Films with (001) faces: calculated surface energy, work function, mean nearest-neighbour distance and density of states near the Fermi level

We calculated the surface energy, work function, mean nearest-neighbour distance and density of states near the Fermi level of 11 films with (001) faces with PBE, using VASP 6.6.1, and the results are collected in the table.

| crystal | crystal structure | film | surface energy (J/m²) | work function (eV) | mean nearest-neighbour distance (Å) | DOS within 0.2 eV of the Fermi level (states/eV per atom) |
|---|---|---|---|---|---|---|
| Na(001) | Pm-3n | 7.5 Å | 0.220 | 2.58 | 3.380 | 0.431 |
| In(001) | fcc | 14.4 Å | 0.314 | 3.91 | 3.346 | 0.428 |
| PdTeSe(001) | C2/m | 11.5 Å | 0.359 | 5.07 | 2.580 | 0.521 |
| LaSe(001) | rock salt | 15.3 Å | 0.454 | 2.49 | 2.998 | 0.528 |
| Cu2Rh(001) | I4/mmm | 21.8 Å | 1.526 | 4.52 | 2.583 | 1.124 |
| Cu2Ru(001) | I4/mmm | 17.5 Å | 1.615 | 4.71 | 2.563 | 0.932 |
| NbIrGe(001) | Pnma | 7.5 Å | 2.197 | 4.46 | 2.553 | 0.640 |
| Fe2Ni(001) | I4/mmm | 5.5 Å | 2.483 | 4.66 | 2.487 | 1.023 |
| Tc(001) | fcc | 3.9 Å | 2.825 | 4.17 | 2.481 | 1.277 |
| ZrTi2N3(001) | Immm | 4.6 Å | 2.863 | 3.49 | 2.130 | 0.541 |
| TiB(001) | Pnma | 6.8 Å | 3.084 | 3.63 | 2.013 | 0.819 |

On the whole, crystals with a larger mean nearest-neighbour distance have a lower surface energy, though there are exceptions. One exception is LaSe(001) compared with PdTeSe(001). Although the mean nearest-neighbour distance of LaSe(001) is larger, at 2.998 Å against 2.580 Å, its surface energy of 0.454 J/m² is higher than the 0.359 J/m² of PdTeSe(001). A close match in mean nearest-neighbour distance does not guarantee one in surface energy. PdTeSe(001) and Cu2Rh(001), at 2.580 Å and 2.583 Å, have surface energies of 0.359 J/m² and 1.526 J/m². The largest mean nearest-neighbour distance in the table belongs to Na(001), at 3.380 Å, and the smallest to TiB(001), at 2.013 Å.